Point defects in crystals that contain nickel: outward shift of the neighbours and maximum shift of a host atom

The table lists the outward shift of the neighbours and maximum shift of a host atom of 7 point defects in crystals that contain nickel. All values were calculated with MACE-MPA-0 in MACE.

| crystal | crystal structure | defect | mean outward shift of neighbours (Å) | max. shift of a host atom (Å) |
|---|---|---|---|---|
| Ni2SiO4 | spinel | Si-on-Ni antisite, cell of 28 atoms | -0.183 | 0.207 |
| NiSi3P4 | Fmm2 | Si-on-Ni antisite, +0.75% biaxial strain in the (110) plane, cell of 32 atoms | 0.153 | 0.181 |
| Ti2MnNiO6 | R3 | Mn-on-Ni antisite, cell of 40 atoms | 0.052 | 0.071 |
| CoNi2TeO6 | R3 | Te-on-Ni antisite (site 1 of 2), cell of 40 atoms | 0.061 | 0.243 |
| Al3NiRu | I4mm | Ru vacancy, cell of 24 atoms | -0.035 | 0.165 |
| AlNi | CsCl type | Al-on-Ni antisite, cell of 32 atoms | 0.099 | 0.099 |
| CoNiSi4 | R-3m | Ni-on-Co antisite, cell of 24 atoms | 0.033 | 0.035 |

No clear link between the outward shift of the neighbours and the maximum shift of a host atom appears in this table. Among these crystals, the maximum shift of a host atom is largest for the Te-on-Ni antisite in CoNi2TeO6 (0.243 Å). It is smallest for the Ni-on-Co antisite in CoNiSi4 (0.035 Å).